Numerical results for crystals that contain hafnium: effective hole mass and band gap

The following table holds the effective hole mass and band gap of 6 crystals that contain hafnium. The values come from calculations in the unnamed code with r2SCAN+D3(BJ)-ATM. The structures used here come from a prior relaxation with r2SCAN. Unlike the other columns, the mean atomic mass comes directly from the formula.

```
crystal          hole mass (mₑ)  band gap (eV)  mean atomic mass (u)
Zr4HfO10 (R-3m)           0.718          3.905                 46.89
HfTiO4 (Pmc2_1)           3.739          3.180                 48.39
ZrHf2GeO8 (R3m)           1.097          2.806                 54.07
ZrHf2SnO8 (R3m)           0.906          3.416                 57.91
Zr3HfO8 (P1)              1.923          4.432                 48.35
ZrHf3O8 (P1)              1.922          4.652                 62.89
```

Within this table, knowing the effective hole mass of a crystal does not indicate its mean atomic mass. Of all entries, HfTiO4 has the largest effective hole mass (3.739 mₑ) and Zr4HfO10 the smallest effective hole mass (0.718 mₑ). The effective hole mass of Zr3HfO8, 1.923 mₑ, is close to that of ZrHf3O8, 1.922 mₑ. Their mean atomic masses differ clearly: 48.35 u against 62.89 u.